The table lists the surface energy and work function of 9 films with (100) faces that contain germanium. All values were calculated with r2SCAN in GPAW 26.7.0.

```
crystal         crystal structure   film  surface energy (J/m²)  work function (eV)
Cu2GeTeS2(100)               Imm2  5.9 Å                    0.4                 5.4
Si3GeC2(100)                I-4m2  4.9 Å                    1.6                 5.1
WGe2(100)                  I4/mmm  5.0 Å                    1.8                 4.8
PtIrGe2(100)               Pmn2_1  5.5 Å                    1.6                 4.8
GeSn(100)                    C2/m  8.1 Å                    0.4                 4.2
LaIrGe3(100)                 I4mm  8.8 Å                    1.1                 4.2
Ti2SiGe(100)                 C2/m  8.7 Å                    1.1                 3.7
SrPd2Ge2(100)              I4/mmm  6.6 Å                    1.0                 3.7
BaMg2Ge2(100)              I4/mmm  9.2 Å                    0.9                 3.0
```

Across these crystals, the surface energy and the work function varied without any clear relation to each other.